This step of the workflow collects the mean nearest-neighbour distance, layer spacing and interlayer binding energy of 7 sheets that contain tellurium, each calculated with LDA using Quantum ESPRESSO.

| crystal | form | mean nearest-neighbour distance (Å) | layer spacing (Å) | binding energy of the two layers (J/m²) |
|---|---|---|---|---|
| MoTe2 | parallel, Te over Te | 2.699 | 7.7978 | 0.08 |
| WTeS | turned 180°, S over Te | 2.504 | 7.1707 | 0.10 |
| MoTeS | turned 180°, Te over S | 2.497 | 7.1327 | 0.11 |
| Ga2TeSe | turned 180°, Te over a hollow | 2.474 | 7.9223 | 0.16 |
| MoTeSe | turned 180°, Se over Mo | 2.575 | 6.6127 | 0.25 |
| PtTeSe | turned 180°, Te over Te | 2.571 | 5.2671 | 0.34 |
| NbTeSe | turned 180°, Se over a hollow | 2.636 | 6.3378 | 0.36 |

In this table, a larger layer spacing mostly goes along with a lower interlayer binding energy. This does not hold for Ga2TeSe and WTeS. Although Ga2TeSe has the larger layer spacing of the two (7.9223 Å against 7.1707 Å), its interlayer binding energy is higher, at 0.16 J/m² against 0.10 J/m².

Among the crystals, 4 contain selenium. Their mean layer spacing is 6.5350 Å, compared with 7.3671 Å for the remaining ones. The largest layer spacing in the table belongs to Ga2TeSe (7.9223 Å), and the smallest to PtTeSe (5.2671 Å).